Given below are maximum atomic spin moment and maximum gap near the Fermi level of 14 point defects in crystals that contain sulfur, as calculated with WC using SIESTA. Relaxation of the structures was done earlier, with r2SCAN, a different method.

| crystal | crystal structure | defect | max. spin moment of an atom (μB) | max. gap near the Fermi level (eV) |
|---|---|---|---|---|
| NaCrS2 | R-3m | Cr vacancy, cell of 27 atoms | 2.85 | 0.807 |
| Mg2SeS | R3m | Mg vacancy (next to 1 S and 3 Se), cell of 31 atoms | 0.58 | 2.018 |
| KNiPS4 | P4_2/mnm | K vacancy, cell of 27 atoms | 0.18 | 0.809 |
| CrCuS2 | R3m | S interstitial, cell of 29 atoms | 2.87 | 0.404 |
| PbS | rock salt | Pb interstitial, cell of 33 atoms | 0.00 | 0.335 |
| Ag2SO3 | P2_1/c | Bi-doped, cell of 48 atoms | 0.14 | 1.807 |
| ZnCu2SiS4 | Pmn2_1 | Sb-doped, cell of 32 atoms | 0.17 | 1.081 |
| Mg2ZnSe2S | I-4m2 | 11.1% As | 0.50 | 1.103 |
| CdS | wurtzite | 12.5% Ti | 1.56 | 1.500 |
| MgZn4S5 | R3m | 6.67% P | 0.59 | 1.588 |
| MgCu2SiS4 | Pmn2_1 | Sb-doped, cell of 32 atoms | 0.18 | 1.241 |
| NaLuS2 | R-3m | Bi-doped, cell of 28 atoms | 0.48 | 1.193 |
| NaHS | P2_1/m | H vacancy, cell of 35 atoms | 0.69 | 2.973 |
| Ga2S3 | P6_1 | As-doped, cell of 30 atoms | 0.44 | 1.225 |

In this table, the maximum atomic spin moment does not follow the maximum gap near the Fermi level in any clear way. The maximum gap near the Fermi level ranges from 0.335 eV for the Pb interstitial in PbS to 2.973 eV for the H vacancy in NaHS. Similar maximum gap near the Fermi level does not imply similar maximum atomic spin moment, as shown by the Cr vacancy in NaCrS2 (0.807 eV, 2.85 μB) and the K vacancy in KNiPS4 (0.809 eV, 0.18 μB).